## Table of band gaps for crystals that contain germanium

We calculated the band gaps of 14 crystals that contain germanium with HSE06@PBE. The calculations were run in GPAW 26.7.0. The results are in the table. The structures used here come from an earlier relaxation with PBE. The mean atomic mass follows from the formula alone. It is not a result of the calculations.

```
crystal       structure  band gap (eV)  mean atomic mass (u)
Cs2Ge2Br3Cl3      P-4m2           1.63                 75.71
SiGeSn2O8          P2/m           2.94                 38.84
Cd2SiGeN4            Pc           2.29                 47.70
ZnCdGe2O6            R3           3.26                 41.90
Rb2GeF6           P-3m1           8.09                 39.73
Ge3Sn3N8             R3           1.44                 49.01
Hf2GeO6            Immm           2.14                 58.40
GeSnC14           P-4m2           2.73                 22.47
SiGe2SnO8            P2           3.58                 35.00
Si3GeO8            Fmm2           6.32                 23.74
SiGe                R3m           0.97                 50.36
Cs2GePbBr6       P4/mmm           1.61                102.51
Mg4HfGeO8          P3m1           5.07                 34.02
Zr3Ge3N8           Imm2           1.73                 43.12
```

Crystals with a larger band gap mostly have a lower mean atomic mass. This is a trend, not a strict rule. Compare Rb2GeF6 with GeSnC14. The band gap is larger for Rb2GeF6 (8.09 eV) than for GeSnC14 (2.73 eV). But the mean atomic mass of Rb2GeF6 (39.73 u) is higher than that of GeSnC14 (22.47 u). The largest band gap belongs to Rb2GeF6, with 8.09 eV. The smallest band gap belongs to SiGe, with 0.97 eV.